Calculated transverse speed of sound and Poisson's ratio of crystals that contain zinc

With the unnamed code, the transverse speed of sound and Poisson's ratio were computed at the PBEsol level for 12 crystals that contain zinc, which are collected in the following table.

```
crystal       structure  transverse speed of sound (km/s)  Poisson's ratio
Zn2AlAgO4         I-42m                             2.240            0.404
ZnCdHgO3           C2/m                             1.405            0.385
Mg2ZnCd2S5         Imm2                             2.333            0.356
MgZnCd2Te4          I-4                             1.692            0.338
ZnWN2          P6_3/mmc                             3.158            0.319
Li2ZnSiSe2S2         C2                             2.370            0.318
ZnSnO3              R3c                             3.345            0.317
Zn2AlGa2InO8       C2/m                             3.655            0.302
BaZnO2             Cmcm                             2.718            0.296
ScZn2Al2InO8       C2/m                             3.960            0.295
HfZn2Ge          P4/mmm                             2.443            0.280
HfZn3AlGa2         C2/m                             2.675            0.253
```

The Poisson's ratio ranges from 0.253 for HfZn3AlGa2 to 0.404 for Zn2AlAgO4. Crystals with a higher transverse speed of sound tend to have a lower Poisson's ratio. An exception to this tendency is ZnSnO3: its transverse speed of sound is higher than that of HfZn2Ge (3.345 km/s against 2.443 km/s), yet its Poisson's ratio is higher (0.317 against 0.280). When the table is divided into the 3 crystals that contain cadmium and the rest, mean values of the Poisson's ratio of 0.360 and 0.309 are found.